For 7 crystals that contain zinc, band gap, minimum optical phonon frequency and maximum zone-centre phonon frequency without LO shift were calculated with PBE+D3(BJ), using Quantum ESPRESSO. The results are collected below. Unlike the other values, the mean atomic mass comes directly from the formula.

| crystal | structure | mean atomic mass (u) | band gap (eV) | min. optical phonon at Γ (cm⁻¹) | max. phonon at Γ, no LO shift (cm⁻¹) |
|---|---|---|---|---|---|
| ZnSiN2 | P-6m2 | 30.37 | 0.00 | -221.8 | 721.51 |
| Zn2BiBr | P3m1 | 104.91 | 0.00 | 15.8 | 194.26 |
| Zn2AsBr | P3m1 | 71.40 | 0.00 | 37.2 | 259.61 |
| ZnPbNCl | P3m1 | 80.51 | 1.41 | 42.8 | 700.05 |
| MgZnI4 | P2/m | 99.55 | 1.97 | 46.1 | 248.66 |
| ZnS | wurtzite | 48.72 | 2.24 | 66.0 | 340.78 |
| ZnSnS2 | Cm | 62.05 | 1.07 | 71.5 | 303.93 |

A higher minimum optical phonon frequency tends to come with a larger band gap. The trend does not always hold. ZnSnS2 has a higher minimum optical phonon frequency than MgZnI4 (71.5 cm⁻¹ against 46.1 cm⁻¹), yet its band gap is smaller: 1.07 eV compared with 1.97 eV. Any negative value among the phonon frequencies marks an imaginary mode, which indicates that the structure is not stable in this arrangement.